## Computed surface energy, minimum direct gap and electron affinity of films with (010) faces

The table below lists surface energy, minimum direct gap and electron affinity for 15 films with (010) faces, all calculated with PBEsol in the unnamed code.

\begin{tabular}{lrrrrr}
\hline
crystal & crystal structure & film & surface energy (J/m²) & minimum direct gap (eV) & electron affinity (eV) \\
\hline
YNbO4(010) & C2/c & 16.4 Å & 1.30 & 3.3 & 3.818 \\
Si7C(010) & Cm & 3.6 Å & 1.04 & 0.8 & 4.420 \\
SrW2O6(010) & C2/m & 17.6 Å & 1.00 & 1.4 & 4.644 \\
NaLiAl2Se4(010) & C222\_1 & 9.6 Å & 0.94 & 1.2 & 3.474 \\
ThTi2O6(010) & C2/m & 7.6 Å & 0.90 & 3.1 & 3.332 \\
Li2O(010) & Pnma & 4.6 Å & 0.85 & 2.5 & 1.345 \\
AlGaInP3(010) & Imm2 & 7.9 Å & 0.83 & 1.5 & 4.248 \\
Al3SbAsP(010) & Cm & 8.2 Å & 0.74 & 1.2 & 4.348 \\
AlGaIn3As5(010) & Cm & 6.3 Å & 0.65 & 0.5 & 4.699 \\
MgHgS2(010) & Cm & 10.3 Å & 0.43 & 1.7 & 4.358 \\
TlAgSe(010) & Pnma & 9.2 Å & 0.33 & 1.1 & 3.738 \\
TlAgTe(010) & Pnma & 4.8 Å & 0.30 & 0.4 & 3.592 \\
ZnCd2Hg3Te3S3(010) & Cm & 19.5 Å & 0.22 & 0.2 & 5.007 \\
SbPO4(010) & P2\_1/m & 10.9 Å & 0.18 & 3.8 & 3.325 \\
CsCN(010) & Amm2 & 11.5 Å & 0.13 & 4.7 & 1.452 \\
\hline
\end{tabular}

Looking at the surface energy, YNbO4(010) sits at the top with 1.30 J/m², while CsCN(010) is at the bottom with 0.13 J/m². There is no obvious pattern linking the electron affinity to the surface energy in these results.